Survey of crystals that contain boron with respect to shear modulus and elastic constant C11

Listed below are 17 crystals that contain boron together with their shear modulus and elastic constant C11. Each value is the result of a SevenNet-l3i5 calculation performed in SevenNet.

| crystal | shear modulus (GPa) | C11 (GPa) |
|---|---|---|
| YB6 (Pm-3m) | 48 | 369 |
| FeCoB2 (I-4m2) | 92 | 320 |
| TiB2 (P6/mmm) | 180 | 556 |
| MgFeB4 (P6/mmm) | 75 | 403 |
| GaB2As3 (P3m1) | 41 | 126 |
| B5SbAs4 (R3m) | 60 | 204 |
| ZrVB2 (P4/mmm) | 104 | 321 |
| Ag2BC2 (I4/mmm) | 12 | 146 |
| AlBSbAs (R3m) | 31 | 107 |
| GaBSbAs (R3m) | 29 | 107 |
| GaB2SbP2 (P3m1) | 55 | 147 |
| AlBN2 (R3m) | 99 | 362 |
| LiSiBS4 (I-4) | 25 | 70 |
| Al2PbB2O7 (R32) | 29 | 172 |
| Nb4BPTe2 (P-3m1) | 36 | 153 |
| B4P3N (P6_3mc) | 124 | 325 |
| RbZn2BO3F2 (R32) | 15 | 94 |

- Crystals with a higher elastic constant C11 tend to have a higher shear modulus as well, although the relation is not strict.
- The tendency does not hold for YB6 and FeCoB2: with 369 GPa the elastic constant C11 of YB6 is higher than the 320 GPa of FeCoB2, while the shear modulus of YB6, 48 GPa, is lower than that of FeCoB2, 92 GPa.
- Dividing the table into the 3 crystals that contain gallium and the remainder gives mean elastic constants C11 of 127 GPa and 257 GPa, respectively.
- Of the crystals in the table, TiB2 has the highest elastic constant C11 at 556 GPa, and LiSiBS4 the lowest at 70 GPa.